Each of the 12 crystals of space group P4/mbm below appears with its Young's modulus and formation energy. The values come from calculations with PET-MAD-S 1.6 in UPET 0.3.1.

```
crystal	Young's modulus (GPa)	formation energy (eV/atom)
TiNb2Si2	271	-0.80
LuB2C2	251	-0.54
LaB2C2	231	-0.57
Zr2TiSi2	213	-0.92
Y2MgSb2	88	-0.95
La2Pd2Bi	65	-1.01
Rb3SiH7	22	-0.22
KAsTe2	22	-0.33
KCaI3	20	-1.92
RbAsTe2	20	-0.34
CsAsTe2	19	-0.36
CsPbI3	17	-1.34
```

We find no clear connection between the Young's modulus and the formation energy among these crystals. Of the crystals in the table, 3 contain arsenic. Their mean formation energy is −0.34 eV/atom, against −0.92 eV/atom for the remainder.